Computed degree of spin polarisation near the Fermi level and density of states near the Fermi level for a set of crystals of three elements

The entries of the following table give the degree of spin polarisation near the Fermi level and density of states near the Fermi level of 11 crystals of three elements, as computed with r2SCAN in VASP. The crystal structures were not relaxed with the method used for the properties but, in a preceding step, with PBE.

```
crystal      structure  degree of spin polarisation (%)  DOS within 0.2 eV of the Fermi level (states/eV per atom)
TiIn3O6             R3                            67.90                                                        0.3
SrTi2Si2         P-3m1                            90.01                                                        0.3
MnSnS3              R3                            34.15                                                        0.5
CoCuC2            Amm2                            23.76                                                        0.5
YCoPb5          P4/mmm                            29.79                                                        0.5
MnFe2Pt3          P2/m                            40.29                                                        0.5
MnFe2Co            R3m                            30.84                                                        0.7
Fe2CoNi           P2/m                            61.87                                                        0.7
VHI           P6_3/mmc                           100.00                                                        0.8
Mn6AlSi           Pm-3                            66.78                                                        1.1
CoNiSi    half-Heusler                            63.42                                                        1.2
```

The degree of spin polarisation near the Fermi level ranges from 23.76 % for CoCuC2 to 100.00 % for VHI. Neither a rising nor a falling tendency of the density of states near the Fermi level with the degree of spin polarisation near the Fermi level can be made out in these data. For TiIn3O6 and Mn6AlSi, the degree of spin polarisation near the Fermi level takes almost the same value (67.90 % and 66.78 %), whereas the density of states near the Fermi level clearly does not (0.3 states/eV per atom and 1.1 states/eV per atom).